For this exercise I calculated the maximum gap near the Fermi level and maximum atomic spin moment of 11 point defects in crystals that contain barium with PBE, running VASP 6.6.1, and collected the results in the table below.

```
crystal       crystal structure                                                               defect  max. gap near the Fermi level (eV)  max. spin moment of an atom (μB)
BaGeF6                     R-3m  B-doped, +1.6% biaxial strain in the (0001) plane, cell of 32 atoms                                5.34                               0.3
BaCaF4                     R-3m                                           Lu-doped, cell of 24 atoms                                5.24                               0.1
BaTiAl2O6                   R-3                                           Ge-doped, cell of 40 atoms                                3.04                               0.3
Ba2TiSnO6                 Fm-3m                                  Ti-on-Ba antisite, cell of 30 atoms                                2.32                               1.1
Ba2I2O                     Ibam                                                             12.5% Te                                2.19                               0.4
Ba2LaTaO6                   R-3                                                              8.33% N                                2.18                               0.5
Ba2LaSbO6                   R-3                                            P-doped, cell of 40 atoms                                1.95                               0.3
BaZnBO3F                    P-6                                          F vacancy, cell of 27 atoms                                1.87                               0.1
Ba2ZrSnO6                P4/mmm                                            V-doped, cell of 40 atoms                                1.59                               0.9
Ba2NaCu2AgO4                P-1                                  Ag-on-Ba antisite, cell of 30 atoms                                1.42                               0.2
BaSrTi2O6                  I4mm                                                             4.17% As                                0.60                               0.3
```

Among these crystals, knowing the maximum gap near the Fermi level tells me little about the maximum atomic spin moment.